The density, volume per atom and minimum direct gap in the following table were computed in GPAW 26.7.0 with PBE, for 9 crystals of space group P6_3/mmc. I added the mean atomic mass for comparison. It comes from the formula, not from the calculations.

```
crystal  mean atomic mass (u)  density (g/cm³)  volume per atom (Å³)  minimum direct gap (eV)
NaF                     20.99            2.234                15.605                      5.5
RbF                     52.23            3.042                28.516                      4.9
BaReH9                  30.24            4.834                10.387                      3.8
AlCuO2                  30.63            4.916                10.346                      2.5
Li3N                     8.71            1.633                 8.854                      2.2
Cs2Se                  114.93            4.376                43.610                      1.9
Cs2Pt                  153.63            6.278                40.636                      1.7
NaCoO2                  28.48            4.858                 9.734                      0.9
NaLiS2                  23.51            1.963                19.892                      0.9
```

The density ranges from 1.633 g/cm³ for Li3N to 6.278 g/cm³ for Cs2Pt. There is a general tendency for the density and the mean atomic mass to rise together, though not in every case. Compare NaCoO2 and RbF: the density is higher for NaCoO2 (4.858 g/cm³, against 3.042 g/cm³), but the mean atomic mass is lower (28.48 u, against 52.23 u). Although the atoms of RbF are heavier than those of NaCoO2, RbF has the lower density. The reason is the volume per atom, which is 28.516 Å³ for RbF and 9.734 Å³ for NaCoO2.